The volume per atom and density shown for the following 8 crystals of three elements were obtained by calculation, with HSE03+SOC as the method and the unnamed code as the code. The column for mean atomic mass needs no calculation, since the formula determines it.

```json
[
  {"crystal": "BeCu3O4", "structure": "P-43m", "volume per atom (Å³)": 9.9, "density (g/cm³)": 5.52, "mean atomic mass (u)": 33.0},
  {"crystal": "BeCu3S4", "structure": "P-43m", "volume per atom (Å³)": 16.7, "density (g/cm³)": 4.08, "mean atomic mass (u)": 41.0},
  {"crystal": "BaScO3", "structure": "cubic perovskite", "volume per atom (Å³)": 14.5, "density (g/cm³)": 5.26, "mean atomic mass (u)": 46.1},
  {"crystal": "BaNbO3", "structure": "cubic perovskite", "volume per atom (Å³)": 13.6, "density (g/cm³)": 6.79, "mean atomic mass (u)": 55.6},
  {"crystal": "Y2SeO2", "structure": "I4/mmm", "volume per atom (Å³)": 17.6, "density (g/cm³)": 5.45, "mean atomic mass (u)": 57.8},
  {"crystal": "BaTaO3", "structure": "cubic perovskite", "volume per atom (Å³)": 13.6, "density (g/cm³)": 8.94, "mean atomic mass (u)": 73.3},
  {"crystal": "BeCu3Te4", "structure": "P-43m", "volume per atom (Å³)": 24.5, "density (g/cm³)": 6.01, "mean atomic mass (u)": 88.8},
  {"crystal": "Bi2SeO2", "structure": "I4/mmm", "volume per atom (Å³)": 18.5, "density (g/cm³)": 9.51, "mean atomic mass (u)": 105.8}
]
```

As a rule, the volume per atom is larger where the mean atomic mass is higher, though the trend is not strict. For BaTaO3 and BeCu3S4, the relation is reversed. The mean atomic mass of BaTaO3 is higher (73.3 u against 41.0 u), but its volume per atom is smaller (13.6 Å³ against 16.7 Å³).